The following table reports calculated values of the band gap and ionisation energy for 7 films that contain arsenic, obtained at the PBEsol level in VASP.

| crystal | crystal structure | film | band gap (eV) | ionisation energy (eV) |
|---|---|---|---|---|
| RbAsF6(11-20) | R-3 | 11.4 Å | 5.2 | 9.4 |
| Ga3SbAs2(100) | C2 | 12.4 Å | 0.6 | 4.7 |
| Al3AsP2(100) | – | 8 Å, As at the surface | 1.2 | 5.7 |
| B5Sb2AsP2(11-20) | R3m | 3.4 Å | 1.2 | 5.4 |
| Ga5SbAs2P2(010) | Cm | 4.0 Å | 1.5 | 5.2 |
| Ga2BiAs(11-20) | R3m | 4.2 Å | 1.0 | 4.8 |
| In2AsN(11-20) | P3m1 | 7.7 Å | 0.4 | 4.9 |

- The highest ionisation energy in the set belongs to RbAsF6(11-20) (9.4 eV), and the lowest to Ga3SbAs2(100) (4.7 eV).
- On the whole, the band gap and the ionisation energy rise together: where the band gap is larger, the ionisation energy is usually higher too.
- One pair that goes against it is Ga5SbAs2P2(010) and Al3AsP2(100). Although Ga5SbAs2P2(010) has the larger band gap, 1.5 eV compared with 1.2 eV, its ionisation energy of 5.2 eV is lower than the 5.7 eV of Al3AsP2(100).
- A mean ionisation energy of 4.9 eV is found for the 3 crystals that contain gallium, whereas the others reach an average of 6.4 eV.